A comparison of maximum zone-centre phonon frequency without LO shift, minimum optical phonon frequency and volume per atom across crystals of space group I4/mmm

The following table gives calculated values of maximum zone-centre phonon frequency without LO shift, minimum optical phonon frequency and volume per atom for 10 crystals of space group I4/mmm. All values were obtained with PBEsol in VASP 6.6.1.

```
crystal	max. phonon at Γ, no LO shift (cm⁻¹)	min. optical phonon at Γ (cm⁻¹)	volume per atom (Å³)
SrN2	1566.52	245.28	14.8
Sc2TeO2	557.56	65.44	15.9
Gd2SO2	540.25	65.57	16.9
Ag4I2O	432.41	-40.37	21.3
V3Cu2	318.94	151.27	12.4
Al2Ni2Cu	315.97	145.04	11.9
TlCu2S2	295.55	36.10	18.3
TiGa3	276.70	113.35	15.2
RuMo2	248.56	118.77	14.8
SrFe2Bi2	216.71	61.90	23.3
```

In general, the volume per atom decreases as the minimum optical phonon frequency increases, although the correspondence is not strict. SrN2 departs from this trend. Its minimum optical phonon frequency is higher than that of Al2Ni2Cu (245.28 cm⁻¹ against 145.04 cm⁻¹), yet its volume per atom is larger (14.8 Å³ against 11.9 Å³). Of the crystals listed, SrFe2Bi2 has the largest volume per atom, at 23.3 Å³, and Al2Ni2Cu the smallest volume per atom, at 11.9 Å³. The mean volume per atom is 14.2 Å³ among the 3 crystals that contain copper and 17.5 Å³ among those that do not. In the phonon frequencies tabulated here, a negative entry denotes an imaginary frequency, which indicates that the structure is not stable in this form.